## Films that contain tungsten, computed density of states near the Fermi level and work function

Below are density of states near the Fermi level and work function of 13 films that contain tungsten. The values come from r2SCAN calculations run in GPAW. Structures were relaxed beforehand with PBE.

| crystal | crystal structure | film | DOS within 0.2 eV of the Fermi level (states/eV per atom) | work function (eV) |
|---|---|---|---|---|
| W2Mo3(100) | C2/m | 6.5 Å | 1.0 | 4.134 |
| WP2(100) | C2/m | 7.4 Å | 0.5 | 4.789 |
| TaW(110) | CsCl type | 6.9 Å | 0.9 | 4.851 |
| TaNbWGe6(001) | – | 14 Å, W at the surface | 0.5 | 4.693 |
| NbW(010) | Cmmm | 9.1 Å | 0.8 | 4.665 |
| WB(001) | Cmcm | 9.3 Å | 0.6 | 4.490 |
| WMo6(001) | C2/m | 15.7 Å | 0.7 | 3.795 |
| WMoC(010) | Pna2_1 | 9.1 Å | 0.5 | 4.272 |
| WMo(010) | Cmmm | 4.5 Å | 0.9 | 4.519 |
| CoWP(010) | Pnma | 3.8 Å | 0.9 | 4.557 |
| NbWSi4(010) | – | 12 Å, Si at the surface | 0.4 | 4.365 |
| WSi2(001) | I4/mmm | 11.8 Å | 0.4 | 4.611 |
| TiGa6W(010) | C2/m | 3.8 Å | 0.6 | 4.124 |

Sorting by density of states near the Fermi level gives no recognisable pattern in work function. The 4 crystals that contain molybdenum have a mean work function of 4.180 eV. The others average 4.572 eV.